Data for point defects in crystals that contain manganese: calculated maximum atomic spin moment and density of states near the Fermi level

This table collects calculated maximum atomic spin moment and density of states near the Fermi level for 9 point defects in crystals that contain manganese. The method throughout is PBEsol, and the program is SIESTA. Before these calculations, the structures had been relaxed with another method, r2SCAN.

```
crystal     crystal structure                            defect  max. spin moment of an atom (μB)  DOS within 0.4 eV of the Fermi level (states/eV per atom)
MgMnMo2N4               P-3m1                             25% C                              2.61                                                        0.3
MnPt7                   Fm-3m  O interstitial, cell of 33 atoms                              3.98                                                        1.0
MnAl                   P4/mmm        Co-doped, cell of 32 atoms                              2.58                                                        0.6
MnFeNi3Pd3               Pmmm                          16.7% Li                              3.70                                                        0.7
MnGaGe                 P4/nmm        Al-doped, cell of 24 atoms                              2.24                                                        0.5
MnNi3              Cu3Au type        Pt-doped, cell of 32 atoms                              3.27                                                        1.2
Mn3N2                  I4/mmm        Zn-doped, cell of 40 atoms                              3.18                                                        0.5
Mn2ZnO6                 P-31m       O vacancy, cell of 26 atoms                              2.36                                                        0.4
MnFe2O4                spinel        Pt-doped, cell of 28 atoms                              4.49                                                        0.9
```

Of the crystals listed, Pt-doped MnFe2O4 has the largest maximum atomic spin moment, at 4.49 μB, and Al-doped MnGaGe has the smallest maximum atomic spin moment, at 2.24 μB. The maximum atomic spin moment and the density of states near the Fermi level tend to go together here. Where the maximum atomic spin moment is larger, the density of states near the Fermi level is mostly higher as well. Compare MgMnMo2N4 with 25% C with Al-doped MnGaGe: the maximum atomic spin moment of MgMnMo2N4 with 25% C is larger (2.61 μB against 2.24 μB), while its density of states near the Fermi level is lower (0.3 states/eV per atom against 0.5 states/eV per atom). This runs against the tendency.